Here the maximum shift of a host atom, outward shift of the neighbours and maximum atomic spin moment of 13 phosphorus vacancies in crystals that contain phosphorus are shown. Each value was calculated in VASP, with PBE as the method.

```
crystal    crystal structure                                                                                      defect  max. shift of a host atom (Å)  mean outward shift of neighbours (Å)  max. spin moment of an atom (μB)
CaCo2P2               I4/mmm                                                                 P vacancy, cell of 24 atoms                           0.13                                 0.116                              0.46
Sr3P2O8                 R-3m                                                                 P vacancy, cell of 51 atoms                           1.46                                -0.281                              0.39
FeP2                    Pnnm                                                                 P vacancy, cell of 23 atoms                           0.32                                 0.165                              0.23
Ga2PN                   P3m1                                                   P vacancy (site 1 of 3), cell of 35 atoms                           0.31                                -0.261                              0.21
B3PN2                     Cm                                                   P vacancy (site 2 of 2), cell of 35 atoms                           0.42                                -0.153                              0.17
Al3GaP4                P-43m                                                                 P vacancy, cell of 31 atoms                           0.22                                -0.174                              0.17
Al6GaBP8               P-42m                                                   P vacancy (next to 1 B), cell of 31 atoms                           0.57                                 0.572                              0.11
Al2PN                    R3m                      P vacancy, +0.75% biaxial strain in the (0001) plane, cell of 27 atoms                           0.35                                -0.222                              0.10
GaBP2                    R3m  P vacancy (next to 3 B and 1 Ga), +1% biaxial strain in the (0001) plane, cell of 27 atoms                           0.61                                 0.226                              0.10
B4SbP3                 P-43m                                                                 P vacancy, cell of 31 atoms                           0.24                                 0.174                              0.08
Al4SbAsP2                 Cm                                                   P vacancy (site 2 of 2), cell of 31 atoms                           0.85                                -0.132                              0.07
AlP              zinc blende                                                                 P vacancy, cell of 31 atoms                           0.16                                -0.163                              0.04
Mg2PCl                  P3m1                                                                 P vacancy, cell of 35 atoms                           0.37                                -0.059                              0.02
```

In this table, maximum shift of a host atom and maximum atomic spin moment are not related in any clear way. The largest maximum shift of a host atom in the table is found for the P vacancy in Sr3P2O8 (1.46 Å), and the smallest maximum shift of a host atom for the P vacancy in CaCo2P2 (0.13 Å).